Listed below are the lattice parameter a and density of 7 crystals of space group P-3m1 that contain arsenic, as calculated with CHGNet 0.3.0 using the chgnet package.

| crystal | a (Å) | density (g/cm³) |
|---|---|---|
| SrCu2As2 | 4.10 | 5.742 |
| BaCd2As2 | 4.67 | 5.890 |
| CaBe2As2 | 3.87 | 3.891 |
| MgBe2As2 | 3.78 | 3.938 |
| CaCd2As2 | 4.52 | 5.526 |
| SrZn2As2 | 4.28 | 5.245 |
| CaZn2As2 | 4.23 | 4.937 |

The lattice parameter a is largest for BaCd2As2 (4.67 Å) and smallest for MgBe2As2 (3.78 Å). The lattice parameters a and densities in the table are broadly correlated: crystals with a larger lattice parameter a mostly show a higher density. Counter to this tendency, the density of SrZn2As2 (5.245 g/cm³) is lower than that of SrCu2As2 (5.742 g/cm³), even though the lattice parameter a of SrZn2As2 is larger (4.28 Å vs 4.10 Å).